Calculated density, volume per atom and formation energy of crystals that contain arsenic

For 10 crystals that contain arsenic, the table shows density, volume per atom and formation energy. These are results of PET-OMAD-S calculations run in UPET.

```
crystal            density (g/cm³)  volume per atom (Å³)  formation energy (eV/atom)
GaIn3AsP3 (Amm2)              4.89                24.724                       -0.23
AlIn3Sb2As2 (Pm)              5.31                29.872                       -0.15
Al3GaAs2P2 (P-1)              3.40                22.134                       -0.23
Al5InAs6 (Cm)                 4.09                23.685                       -0.39
Ga2In5SbAs6 (R3m)             5.53                27.543                       -0.17
Al3Ga2As2P3 (Cm)              3.61                21.286                       -0.45
In6BAs2P5 (I4mm)              5.83                20.426                        0.10
Ga5InSb2As4 (Pm)              5.47                25.465                       -0.20
GaB2SbAs2 (I-4m2)             5.63                17.830                        0.13
Ca4In4Sb3As (R3m)             4.97                29.481                       -0.58
```

The formation energy ranges from -0.58 eV/atom for Ca4In4Sb3As to 0.13 eV/atom for GaB2SbAs2. As a rule, though with exceptions, a crystal with a higher formation energy here also has a higher density. Al3GaAs2P2 goes against this. Its formation energy is higher than that of Ca4In4Sb3As (-0.23 eV/atom against -0.58 eV/atom), yet its density is lower (3.40 g/cm³ against 4.97 g/cm³).